### Minimum direct gap and Poisson's ratio of crystals that contain indium

Below are minimum direct gap and Poisson's ratio for 12 crystals that contain indium. These are calculated values, obtained with r2SCAN in GPAW 26.7.0.

| crystal | minimum direct gap (eV) | Poisson's ratio |
|---|---|---|
| InTlAg2S4 (I-4) | 0.24 | 0.3918 |
| AgInTe2 (P-4m2) | 0.25 | 0.3479 |
| In2Cu2SeS3 (C2) | 0.28 | 0.3374 |
| In2AsP (P3m1) | 0.53 | 0.2880 |
| GaInAg2S4 (I-42m) | 0.84 | 0.3735 |
| GaInS3 (R3c) | 0.94 | 0.3626 |
| InTlSe2 (I4/mcm) | 0.97 | 0.2847 |
| AlInAs2 (P3m1) | 1.09 | 0.2756 |
| In2CdTe4 (I-4) | 1.35 | 0.2657 |
| Mg2InCuS4 (I-42m) | 1.54 | 0.3472 |
| In2CdS4 (I-4) | 1.99 | 0.2866 |
| Cs2NaInCl6 (Fm-3m) | 3.75 | 0.2565 |

A larger minimum direct gap tends to go with a lower Poisson's ratio. This is a tendency, not a strict rule. An exception: GaInS3 has a larger minimum direct gap than In2Cu2SeS3 (0.94 eV against 0.28 eV), yet its Poisson's ratio of 0.3626 is higher than the 0.3374 of In2Cu2SeS3. InTlAg2S4 has the highest Poisson's ratio in the table, at 0.3918. Cs2NaInCl6 has the lowest, at 0.2565. The 3 crystals that contain silver have a mean Poisson's ratio of 0.3711. The others have a mean of 0.3005.